We consider here 8 crystals that contain sulfur, whose minimum direct gap, density, lattice thermal conductivity at 300 K and mean nearest-neighbour distance were computed with r2SCAN+D3(BJ) in VASP 6.6.1 and are listed in the table that follows.

\begin{tabular}{lrrrr}
\hline
crystal & minimum direct gap (eV) & density (g/cm³) & lattice thermal conductivity at 300 K (W/(m K)) & mean nearest-neighbour distance (Å) \\
\hline
WS2 (P6\_3/mmc) & 1.9 & 7.6 & 133.48 & 2.41 \\
BeS (P-3m1) & 5.2 & 2.2 & 68.27 & 2.08 \\
HfS2 (R-3m) & 2.4 & 5.9 & 12.99 & 2.53 \\
BS (P-3m1) & 3.4 & 2.6 & 153.02 & 1.82 \\
HfS2 (CdI2 type) & 2.2 & 6.1 & 13.94 & 2.53 \\
ZrS2 (CdI2 type) & 1.8 & 3.8 & 13.41 & 2.56 \\
MoSeS (P-6m2) & 0.9 & 6.0 & 46.51 & 2.45 \\
SnS2 (CdI2 type) & 2.3 & 4.4 & 11.49 & 2.57 \\
\hline
\end{tabular}

There is a general tendency for the lattice thermal conductivity at 300 K to be lower in those crystals whose mean nearest-neighbour distance is larger. Compare WS2 with BeS: the mean nearest-neighbour distance is larger for WS2 (2.41 Å, against 2.08 Å), whereas the lattice thermal conductivity at 300 K is higher (133.48 W/(m K), against 68.27 W/(m K)). Of the crystals in the table, BS has the highest lattice thermal conductivity at 300 K, at 153.02 W/(m K), and SnS2 the lowest, at 11.49 W/(m K).